Below are the calculated work function, density of states near the Fermi level and surface energy of 17 films that contain germanium. The calculations used PBE as implemented in CP2K.

| crystal | crystal structure | film | work function (eV) | DOS within 0.2 eV of the Fermi level (states/eV per atom) | surface energy (J/m²) |
|---|---|---|---|---|---|
| TiGe2(001) | Fddd | 10.9 Å | 4.257 | 0.8 | 1.51 |
| MoSiGe(100) | I4mm | 6.6 Å | 4.628 | 0.7 | 2.26 |
| TiPtGe2(010) | Pmc2_1 | 6.5 Å | 4.922 | 0.7 | 1.32 |
| TaWSi2Ge2(100) | C2/m | 8.2 Å | 4.276 | 0.7 | 1.68 |
| W2Si3Ge(010) | Amm2 | 6.9 Å | 4.383 | 0.6 | 2.07 |
| TiPtSiGe(010) | Pmc2_1 | 6.5 Å | 4.772 | 0.6 | 1.37 |
| WSiGe(010) | Fmm2 | 7.0 Å | 4.393 | 0.6 | 1.84 |
| W3Si4Ge2(100) | Fmm2 | 6.9 Å | 4.362 | 0.6 | 2.02 |
| WGe2(110) | I4/mmm | 14.0 Å | 4.321 | 0.6 | 1.63 |
| NiIrSiGe(100) | Pmn2_1 | 3.5 Å | 4.674 | 0.6 | 1.32 |
| CoNiSiGe(010) | Pmc2_1 | 5.9 Å | 4.371 | 0.5 | 1.95 |
| Li2MgGe2Sn(11-20) | R3m | 6.8 Å | 4.299 | 0.5 | 0.59 |
| MoGe2(010) | Pnma | 5.2 Å | 4.510 | 0.5 | 1.66 |
| NiPdGe2(010) | P2_1/m | 7.1 Å | 4.523 | 0.5 | 1.23 |
| Rh2SiGe(100) | Pmn2_1 | 6.4 Å | 4.528 | 0.5 | 1.50 |
| Pd2SiGe(010) | Pmc2_1 | 12.5 Å | 4.284 | 0.4 | 1.43 |
| NiPdGe(010) | Amm2 | 11.1 Å | 4.394 | 0.4 | 1.53 |

In work function, the table spans from TiGe2(001), at 4.257 eV, up to TiPtGe2(010), at 4.922 eV. No clear connection between work function and surface energy can be seen among these crystals.